## Table of densities for crystals of space group P-6m2

My calculations with PBEsol in GPAW 26.7.0 gave the densities of the 19 crystals of space group P-6m2 shown in the table. The column with the mean atomic mass only depends on the formula, so it is not a calculated result.

<table>
<tr><th>crystal</th><th>mean atomic mass (u)</th><th>density (g/cm³)</th></tr>
<tr><td>AgAu4Sn</td><td>169.08</td><td>15.4</td></tr>
<tr><td>HfTaWC</td><td>138.82</td><td>15.4</td></tr>
<tr><td>Zr3Hf2Ga</td><td>116.73</td><td>9.1</td></tr>
<tr><td>Ni2SnBi</td><td>111.27</td><td>10.5</td></tr>
<tr><td>In7P</td><td>104.34</td><td>7.2</td></tr>
<tr><td>TiPd4Ge</td><td>91.03</td><td>10.2</td></tr>
<tr><td>YGaFe3Bi</td><td>89.19</td><td>8.7</td></tr>
<tr><td>Sc4CdPb</td><td>83.24</td><td>6.2</td></tr>
<tr><td>Cu3SbP</td><td>68.67</td><td>6.2</td></tr>
<tr><td>BaAlSi</td><td>64.13</td><td>3.9</td></tr>
<tr><td>Li2CdSn</td><td>61.25</td><td>5.0</td></tr>
<tr><td>BaCaO2</td><td>52.35</td><td>5.2</td></tr>
<tr><td>Ti4InGeC2</td><td>50.37</td><td>6.0</td></tr>
<tr><td>Sc2PtSnO6</td><td>49.97</td><td>6.6</td></tr>
<tr><td>Ca3VAs2C</td><td>47.58</td><td>3.6</td></tr>
<tr><td>Al2NiCu</td><td>44.05</td><td>5.7</td></tr>
<tr><td>Li2CuAgS2</td><td>41.57</td><td>4.4</td></tr>
<tr><td>Sc2BeP2Se</td><td>39.97</td><td>3.1</td></tr>
<tr><td>CrMoB4</td><td>31.86</td><td>6.3</td></tr>
</table>

There is a rough trend in the table. The crystals with a higher density usually also have a higher mean atomic mass. I noticed at least one case that does not fit. With 6.3 g/cm³, the density of CrMoB4 is higher than the 3.9 g/cm³ of BaAlSi, but the mean atomic mass of CrMoB4 is lower, at 31.86 u against 64.13 u. Density is the mean atomic mass divided by the volume per atom. For BaAlSi the volume per atom is 27.03 Å³, and for CrMoB4 it is 8.36 Å³. This is why BaAlSi is less dense than CrMoB4, even though its atoms are heavier.